## Volume per atom and shear modulus in a set of crystals that contain oxygen

Calculations with MACE-MPA-0+D3(BJ) in MACE provide the volume per atom and shear modulus of 7 crystals that contain oxygen, which are given in the table below.

```
crystal	volume per atom (Å³)	shear modulus (GPa)
ScAlO3 (R3c)	9.790	105.22
CeHfO4 (P4/mmm)	12.031	74.58
Ce2SnO6 (P-3m1)	12.637	67.03
ZrTeO4 (Cmmm)	13.704	56.78
Ge2N2O (Cmc2_1)	13.775	51.72
Cs2ZnS2O6 (R-3m)	17.163	17.01
LaY3I4O4 (I4mm)	24.226	23.09
```

In general, a higher shear modulus goes together with a smaller volume per atom. LaY3I4O4 and Cs2ZnS2O6 form an exception: with shear modulus values of 23.09 GPa and 17.01 GPa, the volume per atom of LaY3I4O4 (24.226 Å³) is larger than that of Cs2ZnS2O6 (17.163 Å³).